**Lattice parameter c, mean nearest-neighbour distance and band gap of crystals of space group P-6 that contain selenium**

We calculate the lattice parameter c, mean nearest-neighbour distance and band gap of 7 crystals of space group P-6 that contain selenium with PBE, using GPAW 26.7.0, and collect the results in the table below. The mean atomic mass follows from the formula alone and is not a result of the calculations.

```
crystal    mean atomic mass (u)  c (Å)  mean nearest-neighbour distance (Å)  band gap (eV)
BaHgPbSe3                 130.3  5.092                                2.935            0.9
CaHgGeSe3                  91.7  4.441                                2.648            0.6
CaHgSnSe3                  99.4  4.418                                2.780            0.4
CaHgPbSe3                 114.1  4.513                                2.885            0.2
Ba2CuSe3                   95.9  4.894                                2.633            0.0
ZnW6SiSe6                 119.3  4.596                                2.672            0.0
CdW6SnSe6                 129.1  4.564                                2.725            0.0
```

Of all crystals listed, BaHgPbSe3 shows the largest mean nearest-neighbour distance, at 2.935 Å, while Ba2CuSe3 shows the smallest, at 2.633 Å. The mean nearest-neighbour distance and the mean atomic mass follow a common tendency, with a larger mean nearest-neighbour distance generally going with a higher mean atomic mass. The tendency does not hold for CaHgSnSe3 and ZnW6SiSe6. With a mean nearest-neighbour distance of 2.780 Å, CaHgSnSe3 exceeds ZnW6SiSe6 (2.672 Å) in this respect, but its mean atomic mass of 99.4 u is lower than that of ZnW6SiSe6, which is 119.3 u. Along CaHgGeSe3 2.648 Å, CaHgSnSe3 2.780 Å, CaHgPbSe3 2.885 Å, one element descends its group and the mean nearest-neighbour distance rises with each step.